Calculated values of the density and mean nearest-neighbour distance for 13 crystals that contain lead are summarized below. The calculations used PBEsol as implemented in VASP. The column for the mean atomic mass is derived from the formula rather than from the calculations. The calculations say nothing about whether all of these crystals can be made, and several of them exist so far only on paper.

| crystal | density (g/cm³) | mean atomic mass (u) | mean nearest-neighbour distance (Å) |
|---|---|---|---|
| Pb2TeSe (P-4m2) | 6.049 | 155 | 2.9824 |
| Pb6Te3SeS2 (Pmmm) | 8.139 | 147 | 3.0482 |
| Pb5Se3S2 (Fmmm) | 8.131 | 134 | 2.9583 |
| NiPdPb (P4/nmm) | 12.206 | 124 | 2.6712 |
| Ge3Sn2Pb2C (R3m) | 6.838 | 110 | 2.5067 |
| ZrCu2PbSe4 (Pm) | 6.973 | 93 | 2.4839 |
| LiPbBr3 (cubic perovskite) | 3.787 | 91 | 3.1611 |
| In4SiPbP4 (Amm2) | 5.821 | 82 | 2.5117 |
| Na2CuPbBr6 (Fm-3m) | 4.276 | 80 | 2.8107 |
| Ba4ZrHfPb2O12 (I4/mmm) | 7.843 | 71 | 2.2650 |
| Al4SiPb (R3m) | 4.635 | 57 | 2.6660 |
| CaZrTiPbO6 (Amm2) | 6.199 | 48 | 2.0349 |
| Si6PbC7 (R3m) | 4.819 | 33 | 1.8994 |

A larger mean nearest-neighbour distance is mostly accompanied by a higher mean atomic mass in this set, though not in every case. Compared with Ge3Sn2Pb2C, Na2CuPbBr6 has a larger mean nearest-neighbour distance (2.8107 Å versus 2.5067 Å) but a mean atomic mass that is lower (80 u versus 110 u), contrary to the general tendency. Among these crystals, LiPbBr3 has the largest mean nearest-neighbour distance, 3.1611 Å, and Si6PbC7 the smallest, 1.8994 Å.